Point defects in crystals that contain silicon, change in volume per atom and distance to the site's neighbours

I ran PBE calculations in VASP 6.6.1 for 11 point defects in crystals that contain silicon, and the table collects their change in volume per atom and distance to the site's neighbours.

```
crystal,crystal structure,defect,change in volume (%),mean distance to neighbours (Å)
Si3N4,I-43d,8.33% Ga,2.244,1.9187
TiSi2C3,P6_3mc,5.56% N,-0.505,1.9502
HfSi2SnO8,I-4m2,"Ti-doped, cell of 48 atoms",-1.169,2.1462
WMoSiC,Pmm2,"25% N, +0.5% biaxial strain in the (100) plane",-0.393,2.2351
OsSi,P2_13,12.5% Co,-2.417,2.3738
VNiSi,P-62m,16.7% Sb,4.820,2.5641
SiGe,Pmma,"In-doped, cell of 32 atoms",2.008,2.5779
Pt3IrSi4,Pm,25% Ga,2.040,2.6461
TiSi2,Fddd,25% Ga,4.370,2.7176
Ta2NbSi6,C222,"Zr-doped, cell of 36 atoms",0.956,2.7481
ScNiSi,Pnma,25% Hf,-0.446,2.9815
```

The largest change in volume per atom in the table belongs to VNiSi with 16.7% Sb (4.820 %), the smallest to OsSi with 12.5% Co (−2.417 %). In this set, distance to the site's neighbours and change in volume per atom do not seem to be related in any clear way.